Crystals of space group Imm2: volume per atom and density

The table below lists the volume per atom and density of 9 crystals of space group Imm2, calculated with PET-OMAD-S in UPET. The column for mean atomic mass requires no calculation, since it is determined by the chemical formula.

```
crystal     mean atomic mass (u)  volume per atom (Å³)  density (g/cm³)
Si4GeC                      32.8                 16.92             3.22
Y2Sc4AlN7                   34.5                 11.75             4.87
SiGe2                       57.8                 21.70             4.42
HfTi2MoN2                   66.4                 12.76             8.63
ScTaNb2Mn2                  86.9                 15.88             9.09
AlGa4Sb5                    91.5                 28.63             5.30
Ga3Bi2P                    109.7                 27.14             6.71
La3Sc                      115.4                 30.57             6.27
Ge2Sn3Pb                   118.1                 31.51             6.22
```

The crystals Ge2Sn3Pb and Y2Sc4AlN7 mark the two ends of the range in volume per atom, with 31.51 Å³ and 11.75 Å³, respectively. Ordering the crystals by mean atomic mass shows that the volume per atom mostly follows. Those with a higher mean atomic mass usually have a larger volume per atom. Against this tendency, HfTi2MoN2 has a higher mean atomic mass than Si4GeC (66.4 u and 32.8 u) but a smaller volume per atom (12.76 Å³ and 16.92 Å³). Calculations of this kind do not show whether all of these crystals can be made. Some of them exist only on paper.